Results: formation energy, volume per atom, density and net spin moment per atom of crystals that contain lanthanum

For 11 crystals that contain lanthanum, we calculated the formation energy, volume per atom, density and net spin moment per atom with PBEsol in the unnamed code, and the results are collected below. It should be kept in mind that this sort of calculation does not establish whether the crystals can be made, and some are purely hypothetical.

| crystal | formation energy (eV/atom) | volume per atom (Å³) | density (g/cm³) | net moment per atom (μB) |
|---|---|---|---|---|
| LaHo3N4 (Pm-3m) | -1.545 | 15.1 | 9.5 | 1.504 |
| LaTbFe4 (F-43m) | 0.008 | 15.4 | 9.4 | 2.140 |
| LaYCo4Cu4As4 (Pm) | -0.435 | 14.4 | 8.4 | 0.129 |
| La2NiO4 (I4/mmm) | -2.681 | 13.0 | 7.3 | 0.000 |
| LaCeZn4 (Imm2) | -0.284 | 20.5 | 7.3 | 0.059 |
| La2TiGaO6 (P4/mmm) | -2.986 | 11.8 | 6.9 | 0.070 |
| KLaTaFeO6 (P4mm) | -2.563 | 12.2 | 6.9 | 0.343 |
| La4Mn3FeSi4 (I-42m) | -0.533 | 19.6 | 6.3 | 0.417 |
| LaAl2RuO6 (R32) | -2.334 | 10.4 | 6.2 | 0.500 |
| LaY2TiO6 (P3m1) | -3.254 | 12.9 | 5.9 | 0.100 |
| La2FeSnS6 (Fm-3m) | -1.041 | 20.8 | 5.2 | 0.172 |

The volume per atom ranges from 10.4 Å³ for LaAl2RuO6 up to 20.8 Å³ for La2FeSnS6. The formation energy and the volume per atom go roughly together in this table, in that a higher formation energy usually comes with a larger volume per atom. Comparing LaTbFe4 and La2FeSnS6 shows an exception. The formation energy is higher for LaTbFe4 (0.008 eV/atom) than for La2FeSnS6 (-1.041 eV/atom). The volume per atom, however, is smaller for LaTbFe4 (15.4 Å³) than for La2FeSnS6 (20.8 Å³). Averaged over the 5 entries that contain oxygen, the volume per atom comes to 12.1 Å³, against 17.6 Å³ for the remaining crystals.